**Elastic constant C13 and mean nearest-neighbour distance for crystals that contain zinc**

The elastic constant C13 and mean nearest-neighbour distance of 8 crystals that contain zinc in this table come from r2SCAN calculations in the unnamed code.

```
crystal    structure  C13 (GPa)  mean nearest-neighbour distance (Å)
HgZnTe2       P6_3mc         28                               2.6982
MgZn5Te5S       P3m1         28                               2.5827
Zn2TeSe        P-4m2         45                               2.5225
Zn4TeSe3        P3m1         33                               2.4752
CaZnO2         P-6m2         71                               2.1674
ZnWN2       P6_3/mmc        131                               2.1353
ZnAlSeN          R3m         58                               2.0869
ZnCdO2           R3m         96                               2.0152
```

Mean elastic constant C13: 34 GPa for the 4 crystals that contain tellurium, 89 GPa for the rest. Crystals with a higher elastic constant C13 mostly have a smaller mean nearest-neighbour distance. The trend fails for Zn2TeSe against Zn4TeSe3. Elastic constant C13: 45 GPa and 33 GPa. Mean nearest-neighbour distance: 2.5225 Å and 2.4752 Å. So Zn2TeSe has the higher elastic constant C13, yet its mean nearest-neighbour distance is larger.